### Minimum direct gap and ionisation energy in a set of films with (010) faces

The table lists 10 films with (010) faces. For each, it gives the minimum direct gap and ionisation energy. All values were calculated with PBEsol in VASP 6.6.1. These calculations used fixed structures. They had been relaxed earlier with PBE.

| crystal | crystal structure | film | minimum direct gap (eV) | ionisation energy (eV) |
|---|---|---|---|---|
| Na2S(010) | Pnma | 6.5 Å | 1.80 | 4.1 |
| Si2Sn(010) | Imm2 | 18.6 Å, H-capped | 0.44 | 4.4 |
| SiGe(010) | Imm2 | 11.9 Å, H-capped | 0.94 | 4.5 |
| AlGaInAs3(010) | Imm2 | 4.2 Å | 1.31 | 5.3 |
| Ta2O5(010) | Pmmn | 19.7 Å | 1.90 | 5.7 |
| Li4SiGeS6(010) | Cm | 5.9 Å | 2.47 | 5.8 |
| Ge2SnN4(010) | P2_1/m | 6.4 Å | 0.57 | 6.0 |
| MgV2O6(010) | C2/m | 5.2 Å | 2.47 | 7.6 |
| TiO2(010) | Pnma | 7.5 Å | 3.21 | 7.7 |
| CaMgF4(010) | Cmmm | 14.3 Å | 5.77 | 8.3 |

A larger minimum direct gap mostly goes with a higher ionisation energy. The link is not strict. An exception is Na2S(010) compared with Ge2SnN4(010). Its minimum direct gap is larger: 1.80 eV versus 0.57 eV. Its ionisation energy is lower: 4.1 eV versus 6.0 eV.

The mean ionisation energy is 7.0 eV for the 3 crystals that contain oxygen. It is 5.5 eV for the remaining ones. Among these crystals, CaMgF4(010) has the highest ionisation energy. Na2S(010) has the lowest one.